Computed transverse speed of sound, shear modulus, elastic constant C44 and mean nearest-neighbour distance for crystals of the CsCl type

For 16 crystals of the CsCl type, the table gives the transverse speed of sound, shear modulus, elastic constant C44 and mean nearest-neighbour distance as obtained from r2SCAN calculations carried out with GPAW 26.7.0.

```
crystal  transverse speed of sound (km/s)  shear modulus (GPa)  C44 (GPa)  mean nearest-neighbour distance (Å)
BeNi                                 4.01                  104      153.7                                2.247
GaRu                                 3.14                  104      120.4                                2.599
AlRh                                 3.53                  101      116.9                                2.589
ZnRh                                 2.73                   77      105.9                                2.598
HfRu                                 2.80                  108       86.8                                2.802
MgRh                                 3.00                   64       76.9                                2.685
LiPt                                 1.91                   48       71.8                                2.546
ScCo                                 3.46                   69       66.3                                2.688
InPd                                 1.79                   34       54.8                                2.831
YCd                                  2.24                   32       48.2                                3.232
ScAg                                 2.38                   36       47.5                                2.959
GaPd                                 1.72                   30       43.1                                2.665
LaIn                                 1.80                   22       40.3                                3.423
LiMg                                 3.72                   18       29.8                                2.977
CoGe                                 2.15                   42       29.0                                2.509
SrHg                                 1.52                   18       20.5                                3.447
```

Of the crystals listed, SrHg has the largest mean nearest-neighbour distance, 3.447 Å, and BeNi the smallest, 2.247 Å. If the crystals are compared in pairs, the one with the higher shear modulus mostly has the smaller mean nearest-neighbour distance. An exception is found in HfRu and CoGe, where the crystal with the higher shear modulus, HfRu (108 GPa against 42 GPa), has the larger mean nearest-neighbour distance, 2.802 Å against 2.509 Å.